**Calculated lattice parameter a and transverse speed of sound of crystals with the half-Heusler structure**

The table below lists the lattice parameter a and transverse speed of sound of 6 crystals with the half-Heusler structure, calculated with PET-OMat-S+D3(BJ) in UPET.

| crystal | a (Å) | transverse speed of sound (km/s) |
|---|---|---|
| TaRuSb | 6.132 | 2.3 |
| HfPtGe | 6.121 | 2.1 |
| TiPtGe | 5.927 | 2.2 |
| NbRuAs | 5.917 | 2.7 |
| TaFeSb | 5.893 | 2.8 |
| NbRuP | 5.802 | 3.1 |

TaRuSb has the largest lattice parameter a in the table, 6.132 Å, and NbRuP the smallest, 5.802 Å. As a rule, the transverse speed of sound tends to be lower where the lattice parameter a is larger. An example that does not fit is TaRuSb, whose lattice parameter a (6.132 Å) is larger than that of HfPtGe (6.121 Å), although its transverse speed of sound (2.3 km/s) is higher than that of HfPtGe (2.1 km/s).